# Bulk modulus and band gap in crystals of two elements

The values in the following table are the bulk modulus and band gap of 9 crystals of two elements. I obtained them from Hartree–Fock calculations carried out in the unnamed plane-wave code. The mean atomic mass in the table is not a result of the calculations. It follows directly from the formula.

```
crystal     structure  bulk modulus (GPa)  band gap (eV)  mean atomic mass (u)
K2Te     antifluorite                12.0           7.58                  68.6
K2S      antifluorite                17.7           8.61                  36.8
Li2Te    antifluorite                24.0           8.35                  47.2
K2O      antifluorite                32.3           9.92                  31.4
Li2S     antifluorite                40.0          10.45                  15.3
AlSb      zinc blende                60.3           6.56                  74.4
PbF2         fluorite                64.7          12.78                  81.7
SrF2         fluorite                68.5          18.40                  41.9
Li2O     antifluorite                95.1          15.07                  10.0
```

I find the highest bulk modulus for Li2O and the lowest for K2Te, at 95.1 GPa and 12.0 GPa respectively. A larger band gap mostly goes with a higher bulk modulus in this table.

Compare K2S and AlSb. Although the band gap of K2S (8.61 eV) is larger than that of AlSb (6.56 eV), the bulk modulus of K2S (17.7 GPa) is lower than that of AlSb (60.3 GPa). Averaged over the 3 crystals that contain potassium, the bulk modulus comes to 20.7 GPa, against 58.8 GPa for the rest.